**A table of maximum gap near the Fermi level and maximum atomic spin moment for point defects in crystals that contain oxygen**

Here are the maximum gap near the Fermi level and maximum atomic spin moment I calculated for 6 point defects in crystals that contain oxygen, using AM05 as implemented in Quantum ESPRESSO. The geometries come from an earlier relaxation with PBEsol, not from these calculations.

```
crystal    crystal structure                      defect  max. gap near the Fermi level (eV)  max. spin moment of an atom (μB)
SrBi2O6                P-31m   N-doped, cell of 27 atoms                                 0.9                               0.8
NaLiNb2O6                 R3                     16.7% N                                 1.3                               0.6
HfSnO4                  Cmmm   N-doped, cell of 24 atoms                                 1.3                               0.7
ScAl2GaO6                 R3  Ge-doped, cell of 40 atoms                                 3.1                               0.2
ZrHfO4                 P-4m2                      25% Bi                                 3.2                               0.1
AlBO3                   R-3c  Ge-doped, cell of 40 atoms                                 3.4                               0.1
```

The maximum gap near the Fermi level tends to move opposite to the maximum atomic spin moment, in the sense that crystals whose maximum atomic spin moment is larger mostly have a smaller maximum gap near the Fermi level. Of all the crystals in the table, Ge-doped AlBO3 has the largest maximum gap near the Fermi level, at 3.4 eV, while N-doped SrBi2O6 has the smallest, at 0.9 eV.